We calculated the densities of states near the Fermi level of 12 crystals that contain chlorine. The method was PBEsol, and the program was GPAW. The structures used here come from an earlier relaxation with rev-vdW-DF2. Unlike the other columns, the mean atomic mass follows directly from the formula.

| crystal | mean atomic mass (u) | DOS within 0.2 eV of the Fermi level (states/eV per atom) |
|---|---|---|
| Mn2As3P2Cl3 (P31m) | 50.3 | 0.17 |
| RuWP2Cl2 (P-6m2) | 69.6 | 0.46 |
| Fe2AsCl (P4mm) | 55.5 | 0.47 |
| WMoP2Cl2 (P-6m2) | 68.8 | 0.71 |
| VWP2Cl2 (P-6m2) | 61.3 | 0.73 |
| FeCl2 (CdI2 type) | 42.2 | 0.76 |
| FeCl2 (R-3m) | 42.2 | 0.76 |
| FeCl2 (P-3m1) | 42.2 | 0.76 |
| TiWP2Cl2 (P-6m2) | 60.8 | 0.77 |
| CrWP2Cl2 (P-6m2) | 61.4 | 0.82 |
| FePdAsCl (Pmm2) | 68.2 | 0.86 |
| FeNiAsCl (Pmm2) | 56.2 | 0.98 |

Of all crystals here, FeNiAsCl has the highest density of states near the Fermi level. Its value is 0.98 states/eV per atom. The lowest density of states near the Fermi level belongs to Mn2As3P2Cl3, with 0.17 states/eV per atom. We see no clear link between the mean atomic mass and the density of states near the Fermi level in these data. The mean atomic mass is almost equal for Fe2AsCl (55.5 u) and FeNiAsCl (56.2 u). The density of states near the Fermi level is not: 0.47 states/eV per atom for Fe2AsCl, 0.98 states/eV per atom for FeNiAsCl.